### Calculated band gaps of crystals of space group Cm that contain selenium

For 13 crystals of space group Cm that contain selenium we tabulate the band gaps. These are computed results, obtained with SCAN using VASP 6.6.1. Before these calculations, the structures were relaxed using r2SCAN, which is not the method used for the values here. The column of mean atomic masses needs no calculation, since it comes straight from the formula.

| crystal | band gap (eV) | mean atomic mass (u) |
|---|---|---|
| Mg7Te5SeS | 2.7 | 65.65 |
| Cd3SeS2 | 1.2 | 80.05 |
| Sn4TeSe2S5 | 0.3 | 76.72 |
| TiSn3Se4S4 | 0.3 | 70.68 |
| Cd3Te2Se | 0.7 | 111.90 |
| Hg3SeS2 | 0.0 | 124.14 |
| Mg3SeS2 | 3.7 | 36.00 |
| Zn2SeS | 2.1 | 60.45 |
| ZnHgSe2 | 0.2 | 105.98 |
| Sn2Bi2Se5 | 0.0 | 116.69 |
| Sn2Pb3Se4S | 0.3 | 120.70 |
| MgZn2Te2Se | 1.3 | 81.54 |
| Zn3SeS2 | 2.2 | 56.54 |

Down the group, the band gap falls steadily: Zn3SeS2 2.2 eV, Cd3SeS2 1.2 eV, Hg3SeS2 0.0 eV. There is a tendency, rather than a strict rule, for a larger band gap to accompany a lower mean atomic mass. Compare MgZn2Te2Se with TiSn3Se4S4. The band gap is 1.3 eV for MgZn2Te2Se and 0.3 eV for TiSn3Se4S4, so MgZn2Te2Se has the larger band gap, but its mean atomic mass is higher: 81.54 u against 70.68 u.